Point defects in crystals that contain titanium: substitution energy and distance to the site's neighbours

For 11 point defects in crystals that contain titanium, the substitution energy and distance to the site's neighbours were calculated with r2SCAN+D3(BJ), using VASP 6.6.1. The results are given in the following table.

```json
[
  {"crystal": "TiS3", "crystal structure": "P2_1/m", "defect": "Te-doped, cell of 32 atoms", "substitution energy (eV)": 0.953, "mean distance to neighbours (Å)": 2.37},
  {"crystal": "TiMoSe2S2", "crystal structure": "P3m1", "defect": "Sb-doped, cell of 24 atoms", "substitution energy (eV)": 1.794, "mean distance to neighbours (Å)": 2.95},
  {"crystal": "TiSe2", "crystal structure": "CdI2 type", "defect": "La-doped, cell of 27 atoms", "substitution energy (eV)": 0.159, "mean distance to neighbours (Å)": 2.90},
  {"crystal": "TiTe2", "crystal structure": "CdI2 type", "defect": "Cl-doped, cell of 27 atoms", "substitution energy (eV)": -1.171, "mean distance to neighbours (Å)": 2.57},
  {"crystal": "TiTaMo2S8", "crystal structure": "Pmm2", "defect": "As-doped, cell of 48 atoms", "substitution energy (eV)": 2.188, "mean distance to neighbours (Å)": 2.67},
  {"crystal": "TiSnSe4", "crystal structure": "P3m1", "defect": "Cl-doped, cell of 24 atoms", "substitution energy (eV)": -0.838, "mean distance to neighbours (Å)": 2.62},
  {"crystal": "HfTiSe2S2", "crystal structure": "P2/m", "defect": "In-doped, cell of 24 atoms", "substitution energy (eV)": 3.268, "mean distance to neighbours (Å)": 2.66},
  {"crystal": "TiS2", "crystal structure": "CdI2 type", "defect": "Bi-doped, cell of 27 atoms", "substitution energy (eV)": 5.017, "mean distance to neighbours (Å)": 2.65},
  {"crystal": "HfTiS4", "crystal structure": "P3m1", "defect": "In-doped, cell of 24 atoms", "substitution energy (eV)": 3.737, "mean distance to neighbours (Å)": 2.59},
  {"crystal": "HfTiSe4", "crystal structure": "P-3m1", "defect": "Br-doped, cell of 24 atoms", "substitution energy (eV)": -0.487, "mean distance to neighbours (Å)": 2.70},
  {"crystal": "TiSnTe2S2", "crystal structure": "P3m1", "defect": "As-doped, cell of 24 atoms", "substitution energy (eV)": 0.995, "mean distance to neighbours (Å)": 2.64}
]
```

- Of all entries, Bi-doped TiS2 has the highest substitution energy (5.017 eV) and Cl-doped TiTe2 the lowest (-1.171 eV).
- A plot of the distance to the site's neighbours against the substitution energy for these crystals would show no clear trend.
- Of the crystals listed, 7 contain sulfur. Their mean substitution energy is 2.565 eV, while that of the others is -0.584 eV.

Defect energies are for neutral defects, with atoms exchanged against the pure elements.